Computed shear modulus and bulk modulus for crystals that contain cobalt

The following table gives shear modulus and bulk modulus for 11 crystals that contain cobalt. The values were obtained from EAM calculations performed with LAMMPS.

| crystal | shear modulus (GPa) | bulk modulus (GPa) |
|---|---|---|
| CoCu2Ag (C2/m) | 29.6 | 125.33 |
| TiTaCo2 (P4/mmm) | 45.2 | 144.86 |
| Fe4Co3Ni3Pd2 (P321) | 45.5 | 150.60 |
| Co2NiAg (P4mm) | 46.3 | 137.70 |
| AlCoNiPt (Pmm2) | 46.8 | 153.17 |
| TiCo2Ag (P-6m2) | 46.9 | 134.37 |
| Co2Cu2Pt (R3m) | 50.3 | 150.95 |
| CoNiPt2 (Cm) | 57.9 | 222.26 |
| CoNiPd2Pt2 (P4mm) | 62.8 | 222.89 |
| CoNiPd2Pt2 (P2_1/m) | 64.0 | 225.79 |
| CoNi12PdPt2 (Fmm2) | 65.5 | 184.98 |

Of all entries, the shear modulus is highest for CoNi12PdPt2, at 65.5 GPa, and lowest for CoCu2Ag, at 29.6 GPa. The table shows a tendency for shear modulus and bulk modulus to increase together: where the shear modulus is higher, the bulk modulus is mostly higher. The tendency does not hold for TiCo2Ag compared with Fe4Co3Ni3Pd2. Although the shear modulus of TiCo2Ag is higher, 46.9 GPa as opposed to 45.5 GPa, its bulk modulus of 134.37 GPa is lower than the 150.60 GPa of Fe4Co3Ni3Pd2.

These results do not indicate whether each crystal can actually be prepared. Some of the crystals exist only in calculations.